# Density, mean nearest-neighbour distance and formation energy across crystals that contain tin

I calculated the density, mean nearest-neighbour distance and formation energy for 12 crystals that contain tin with optB88-vdW, using VASP 6.6.1, and put the results in the table below.

| crystal | structure | density (g/cm³) | mean nearest-neighbour distance (Å) | formation energy (eV/atom) |
|---|---|---|---|---|
| Sr2TiSnO6 | P4/mcc | 5.7 | 2.1143 | -3.01 |
| GeSnO4 | I4_1md | 6.4 | 1.9302 | -1.83 |
| LiPd2Sn | Heusler | 8.8 | 2.7471 | -0.65 |
| LiPt2Sn | Heusler | 13.3 | 2.7549 | -0.60 |
| Sn3SeS2 | P-3m1 | 5.3 | 2.9445 | -0.57 |
| MoSnS4 | P-6m2 | 4.6 | 2.5236 | -0.56 |
| YSn3 | Cu3Au type | 7.0 | 3.3398 | -0.45 |
| Sn2TeSe | P4/mmm | 6.0 | 3.1242 | -0.38 |
| AuPd2Sn | P4/mmm | 12.7 | 2.8534 | -0.34 |
| MnFeCoSn | F-43m | 9.1 | 2.5771 | 0.03 |
| Si2Ge3Sn | Imm2 | 4.4 | 2.4682 | 0.06 |
| SnC5 | P3m1 | 5.6 | 1.6750 | 1.12 |

The density and the formation energy don't appear to be related in any obvious way here.